Exercise: density, volume per atom and band gap of crystals of space group P-4m2 that contain oxygen

We consider 13 crystals of space group P-4m2 that contain oxygen. For each of them, density, volume per atom and band gap were calculated with PBE, using the unnamed plane-wave code.

\begin{tabular}{lrrr}
\hline
crystal & density (g/cm³) & volume per atom (Å³) & band gap (eV) \\
\hline
Na5ZrO2 & 2.0 & 24.36 & 0.00 \\
LaO4 & 3.1 & 22.05 & 0.00 \\
ZnCd3O4 & 6.2 & 15.62 & 0.00 \\
Bi2Te2O & 7.7 & 29.66 & 0.00 \\
K2TaO3 & 3.5 & 24.32 & 0.00 \\
Ca2O & 1.9 & 27.46 & 0.00 \\
Zn5CdO6 & 5.7 & 12.98 & 0.36 \\
MgZn5O6 & 5.0 & 12.29 & 0.96 \\
Mg2SO & 2.4 & 16.93 & 1.54 \\
Zr3SiO8 & 5.4 & 11.04 & 1.64 \\
TiSn3O8 & 5.4 & 13.61 & 1.79 \\
ZrTi3O8 & 4.1 & 12.38 & 2.10 \\
Ti3SnO8 & 4.4 & 12.34 & 2.13 \\
\hline
\end{tabular}

Take MgZn5O6 (volume per atom 12.29 Å³) and Ti3SnO8 (volume per atom 12.34 Å³). These values are close. The band gaps, 0.96 eV and 2.13 eV, are not. Next we compare the volume per atom with the band gap. Crystals with a larger volume per atom mostly have a smaller band gap.

An exception to the trend: TiSn3O8 has a larger volume per atom than MgZn5O6 (13.61 Å³ against 12.29 Å³), but a larger band gap (1.79 eV against 0.96 eV). The mean band gap depends on the group. It is 2.01 eV for the 3 crystals that contain titanium. It is 0.45 eV for those that do not.